# Crystals that contain platinum, transverse speed of sound and elastic constant C44

Calculated values of the transverse speed of sound and elastic constant C44 follow for 12 crystals that contain platinum. The method is PET-OMat-S, and the program is UPET.

| crystal | structure | transverse speed of sound (km/s) | C44 (GPa) |
|---|---|---|---|
| InPt5Pb | P4/mmm | 1.688 | 49.7 |
| LiIn2Pt | Heusler | 1.737 | 52.9 |
| YbPt5 | P6/mmm | 2.080 | 72.2 |
| PtGeO2 | R-3m | 2.090 | 42.0 |
| Ni2PdPt | I-4m2 | 2.241 | 86.7 |
| Ni3Pt | Cu3Au type | 2.645 | 118.5 |
| Fe5Pd4Pt | P4/mmm | 2.680 | 99.4 |
| MnFeCo9Pt | P3m1 | 2.799 | 63.4 |
| TaMn6PtN2 | P4/mmm | 2.858 | 82.1 |
| ZrPtRuSi2 | I-4m2 | 3.027 | 69.2 |
| Co9Ni2Pt | P4/mmm | 3.073 | 140.5 |
| Mn9Ni2Pt | P4/mmm | 3.187 | 130.0 |

The highest transverse speed of sound belongs to Mn9Ni2Pt (3.187 km/s), the lowest transverse speed of sound to InPt5Pb (1.688 km/s). In most cases, a crystal whose transverse speed of sound is higher also has a higher elastic constant C44. An exception: ZrPtRuSi2, with a higher transverse speed of sound than Ni3Pt (3.027 km/s against 2.645 km/s), has an elastic constant C44 of 69.2 GPa, which is lower than the 118.5 GPa of Ni3Pt. The transverse speed of sound is almost equal for ZrPtRuSi2 and Co9Ni2Pt, at 3.027 km/s and 3.073 km/s. Their elastic constant C44 differs clearly: 69.2 GPa against 140.5 GPa.